The following table contains calculated values of the mean nearest-neighbour distance and surface energy for 13 films with (110) faces that contain nickel. The calculations were carried out in UPET with PET-OMat-S.

```
crystal         crystal structure    film  mean nearest-neighbour distance (Å)  surface energy (J/m²)
FeNi2(110)                 I4/mmm   5.2 Å                                2.468                  2.450
Fe3Ni(110)                  Fm-3m   6.0 Å                                2.436                  2.174
MnNi4(110)                 I4/mmm   3.4 Å                                2.408                  2.153
MnFeNi2(110)               P4/mmm   3.7 Å                                2.476                  2.125
Fe2CoNi(110)                 Pmmm   4.1 Å                                2.362                  2.054
Al3NiRhIr(110)               P4mm   4.2 Å                                2.523                  1.772
TiAlNi2(110)              Heusler   4.2 Å                                2.400                  1.771
Al5Ni4Pt(110)              P4/mmm   4.1 Å                                2.480                  1.492
Zn2NiCu(110)                 Pmmm   6.3 Å                                2.529                  1.202
VNiP(110)            half-Heusler   7.6 Å                                2.308                  1.201
InNi(110)               CsCl type  13.2 Å                                2.692                  0.865
Ni2SiGe(110)                 Pmm2   6.8 Å                                2.354                  0.790
NiPdSiGe(110)                Pmm2   7.0 Å                                2.435                  0.698
```

In this set of crystals, the surface energy shows no clear dependence on the mean nearest-neighbour distance. Of the crystals listed, FeNi2(110) has the highest surface energy, at 2.450 J/m², and NiPdSiGe(110) the lowest, at 0.698 J/m².